Calculations with PBEsol in VASP supplied the formation energy and volume per atom shown for the 9 crystals of space group I4/mmm in this table. The mean atomic mass in the table is not a calculated result but follows directly from the chemical formula.

| crystal | formation energy (eV/atom) | volume per atom (Å³) | mean atomic mass (u) |
|---|---|---|---|
| Nb3Pd4 | -0.33 | 15.9 | 100.63 |
| BaLa2Cu2O6 | -2.33 | 13.8 | 58.02 |
| Zn2AlCu5 | -0.15 | 12.2 | 59.43 |
| YNi2SiB2 | -0.21 | 12.6 | 42.67 |
| Nb2W2C3 | -0.24 | 11.8 | 84.22 |
| Al8CoCu2Ru | -0.23 | 15.8 | 41.91 |
| CaCd2N2 | 0.30 | 16.0 | 58.58 |
| Sn5Te3S2 | -0.31 | 28.3 | 104.05 |
| Cd4Ag5 | -0.06 | 18.1 | 109.89 |

- No consistent pattern links the volume per atom to the formation energy among these crystals.
- Averaged over the 3 crystals that contain copper, the formation energy is -0.90 eV/atom, against -0.14 eV/atom for the rest.
- Of the crystals in the table, CaCd2N2 has the highest formation energy, at 0.30 eV/atom, and BaLa2Cu2O6 has the lowest, at -2.33 eV/atom.